## Calculated volume per atom, maximum zone-centre phonon frequency without LO shift, elastic constant C11 and elastic constant C12 for crystals that contain titanium

Listed here are 10 crystals that contain titanium with their volume per atom, maximum zone-centre phonon frequency without LO shift, elastic constant C11 and elastic constant C12, as calculated with PET-MAD-S 1.6 in UPET 0.3.1.

```
crystal             volume per atom (Å³)  max. phonon at Γ, no LO shift (cm⁻¹)  C11 (GPa)  C12 (GPa)
TiTaRu2 (Heusler)                  15.26                                 241.8        271     117.14
TiCu (R-3m)                        14.07                                 264.3        174     123.52
TiAlRuW (F-43m)                    14.85                                 307.4        183     191.22
TiTaAlRu (P4mm)                    15.65                                 312.3        275     101.28
TiNbAl5Cu (P4/mmm)                 15.33                                 358.8        202      97.41
HfTiTaN3 (P3m1)                    10.63                                 558.1        379     129.60
Ti3Mo3C2N4 (P3m1)                  10.13                                 625.3        455     126.81
TiNbAlC (P-6m2)                    14.11                                 650.8        313      66.16
Hf2TiC3 (I4/mmm)                   11.81                                 687.2        453     121.39
TiSiC2 (R3m)                       11.67                                 781.3        362      94.43
```

A higher maximum zone-centre phonon frequency without LO shift mostly goes with a higher elastic constant C11 in this table. Compare TiSiC2 and Ti3Mo3C2N4. Although the maximum zone-centre phonon frequency without LO shift of TiSiC2 (781.3 cm⁻¹) is higher than that of Ti3Mo3C2N4 (625.3 cm⁻¹), the elastic constant C11 of TiSiC2 (362 GPa) is lower than that of Ti3Mo3C2N4 (455 GPa). Among the crystals that contain carbon, 4 in all, the maximum zone-centre phonon frequency without LO shift averages 686.1 cm⁻¹. The remaining crystals average 340.4 cm⁻¹.